This table covers 10 crystals of four elements. For each, it gives the elastic constant C33 and static permittivity. We calculated them with PBEsol in VASP.

```
crystal	structure	C33 (GPa)	static relative permittivity
Li2ZnSnS4	I-42m	57.3	8.18
Mg2AlCuSe4	I-42m	78.2	8.51
BaSrIN	R3m	80.8	19.97
YBi2ClO4	P4/mmm	91.5	24.46
Rb2MgZnF6	P4/mmm	128.8	7.04
ScAlGa2S6	R3	145.9	24.39
Al4GaInP6	P3m1	161.0	11.41
CaMgSi2O6	R-3	217.5	8.34
Al2GaInO6	P-3m1	345.5	11.99
SiBPN4	R3	358.1	6.70
```

YBi2ClO4 has the highest static permittivity in the table, 24.46. SiBPN4 has the lowest, 6.70. Knowing the elastic constant C33 of a crystal here says little about its static permittivity. A mean static permittivity of 7.96 holds for the 3 crystals that contain magnesium. The other crystals have a mean static permittivity of 15.30. The calculations say nothing about whether these crystals can be made. Some of them exist only on paper.